We calculated the elastic constant C44, elastic constant C11 and formation energy of 10 crystals of space group P4/mmm that contain palladium with PET-OMat-S, using UPET 0.3.1. The results are summarized in the table.

| crystal | C44 (GPa) | C11 (GPa) | formation energy (eV/atom) |
|---|---|---|---|
| FeNi6Pd | 117.50 | 254.4 | -0.0327 |
| Fe3Co2Pd | 99.88 | 231.9 | -0.0304 |
| Fe2CoPd5 | 99.84 | 263.0 | -0.0684 |
| FePd | 96.82 | 267.5 | -0.0563 |
| MnFe2Pd3 | 86.96 | 221.9 | -0.0925 |
| FeAgPd6 | 77.02 | 177.6 | -0.0804 |
| CuPd2Sn | 58.01 | 172.1 | -0.3777 |
| Zr2ZnPd | 41.92 | 133.8 | -0.4344 |
| LiPd2Bi | 24.60 | 88.8 | -0.3298 |
| InPd2Sn | 22.43 | 128.3 | -0.4386 |

In most cases, a crystal whose formation energy is higher also has a higher elastic constant C44. Compare Fe3Co2Pd with FeNi6Pd: the formation energy is -0.0304 eV/atom for Fe3Co2Pd and -0.0327 eV/atom for FeNi6Pd, so Fe3Co2Pd has the higher formation energy. Its elastic constant C44, however, is lower, 99.88 GPa against 117.50 GPa. Among these crystals, Fe3Co2Pd has the highest formation energy (-0.0304 eV/atom) and InPd2Sn the lowest (-0.4386 eV/atom).